GPAW calculations at the PBEsol level provide the distance to the site's neighbours and maximum gap near the Fermi level listed here for 9 point defects in crystals that contain iodine.

```json
[
  {"crystal": "LiI", "crystal structure": "wurtzite", "defect": "Br-doped, cell of 36 atoms", "mean distance to neighbours (Å)": 2.56, "max. gap near the Fermi level (eV)": 4.27},
  {"crystal": "CsI", "crystal structure": "rock salt", "defect": "Cl-doped, cell of 32 atoms", "mean distance to neighbours (Å)": 3.62, "max. gap near the Fermi level (eV)": 3.89},
  {"crystal": "NaI", "crystal structure": "rock salt", "defect": "Te-doped, cell of 32 atoms", "mean distance to neighbours (Å)": 3.20, "max. gap near the Fermi level (eV)": 2.95},
  {"crystal": "CdI2", "crystal structure": "–", "defect": "4.17% S, sheet", "mean distance to neighbours (Å)": 2.58, "max. gap near the Fermi level (eV)": 2.28},
  {"crystal": "LiCu3I4", "crystal structure": "P-43m", "defect": "Se-doped, cell of 32 atoms", "mean distance to neighbours (Å)": 2.34, "max. gap near the Fermi level (eV)": 1.57},
  {"crystal": "GaCuI4", "crystal structure": "I-4", "defect": "Ni-doped, cell of 30 atoms", "mean distance to neighbours (Å)": 2.53, "max. gap near the Fermi level (eV)": 0.78},
  {"crystal": "In2SbI", "crystal structure": "–", "defect": "11.1% Se, sheet", "mean distance to neighbours (Å)": 2.70, "max. gap near the Fermi level (eV)": 0.52},
  {"crystal": "ZnCdAsI", "crystal structure": "R3m", "defect": "Al-doped, cell of 28 atoms", "mean distance to neighbours (Å)": 2.38, "max. gap near the Fermi level (eV)": 0.28},
  {"crystal": "CsRbPtI6", "crystal structure": "F-43m", "defect": "Ba-doped, cell of 36 atoms", "mean distance to neighbours (Å)": 3.82, "max. gap near the Fermi level (eV)": 0.26}
]
```

Distance to the site's neighbours shows no clear dependence on maximum gap near the Fermi level here. Maximum gap near the Fermi level ranges from 0.26 eV for Ba-doped CsRbPtI6 to 4.27 eV for Br-doped LiI.